The table below lists the calculated formation energy, band gap and lattice parameter a of 10 crystals of space group I-42m that contain oxygen. All values were obtained with r2SCAN in GPAW 26.7.0.

| crystal | formation energy (eV/atom) | band gap (eV) | a (Å) |
|---|---|---|---|
| LaYAl2O6 | -3.5745 | 4.2 | 5.2828 |
| KLaNb2O6 | -2.9912 | 0.0 | 5.6683 |
| CaTi2PbO6 | -2.9414 | 2.2 | 5.4614 |
| KYNb2O6 | -2.8952 | 0.0 | 5.5652 |
| ScTi2AgO6 | -2.8162 | 1.8 | 5.2664 |
| KScNb2O6 | -2.7827 | 0.0 | 5.5004 |
| ScTi2CuO6 | -2.7699 | 0.9 | 5.2389 |
| ScTi2AuO6 | -2.6365 | 1.1 | 5.2816 |
| KNb2BiO6 | -2.3018 | 0.0 | 5.6484 |
| CaRu2PbO6 | -1.5619 | 0.0 | 5.4619 |

There is a general tendency for the lattice parameter a to be smaller in crystals whose band gap is larger. Against this trend, LaYAl2O6 has a larger band gap than ScTi2CuO6 (4.2 eV versus 0.9 eV), and still the lattice parameter a of LaYAl2O6 is larger: 5.2828 Å against 5.2389 Å. Among the entries, 4 contain niobium. Their mean lattice parameter a is 5.5956 Å, compared with 5.3322 Å for the rest.